**Computed data for films with (11-20) faces: minimum direct gap, electron affinity and ionisation energy**

Listed below are the minimum direct gap, electron affinity and ionisation energy of 9 films with (11-20) faces. All values were calculated with PBE in SIESTA 5.4.2. Prior to these calculations, the structures were relaxed with PBEsol.

```
crystal            crystal structure                   film  minimum direct gap (eV)  electron affinity (eV)  ionisation energy (eV)
InAuSe2(11-20)                   R3m                  6.5 Å                     0.36                    4.39                    4.75
InN(11-20)                  wurtzite                  5.3 Å                     0.46                    4.61                    5.07
GaIn4Sb2P3(11-20)                R3m                  8.5 Å                     1.09                    3.72                    4.73
AlGaAsP(11-20)                     –  8 Å, P at the surface                     1.51                    4.10                    5.30
Si2Sn(11-20)                    P3m1        6.2 Å, H-capped                     1.51                    3.22                    4.73
NaS(11-20)                  P6_3/mmc                  4.5 Å                     1.91                    1.66                    3.52
AlGa3AsP3(11-20)                 R3m                  3.9 Å                     2.09                    3.60                    5.49
CuAgI2(11-20)                   P3m1                  4.3 Å                     2.69                    2.36                    5.05
LiTaO3(11-20)                    R3c                 10.3 Å                     3.42                    3.27                    6.69
```

The minimum direct gap ranges from 0.36 eV for InAuSe2(11-20) to 3.42 eV for LiTaO3(11-20). In general, the minimum direct gap is smaller for crystals whose electron affinity is larger. Compared with NaS(11-20), LiTaO3(11-20) has the larger electron affinity (3.27 eV against 1.66 eV), yet its minimum direct gap is larger, at 3.42 eV against 1.91 eV. For the 3 crystals that contain indium, the mean minimum direct gap is 0.64 eV, compared with 2.19 eV for the rest.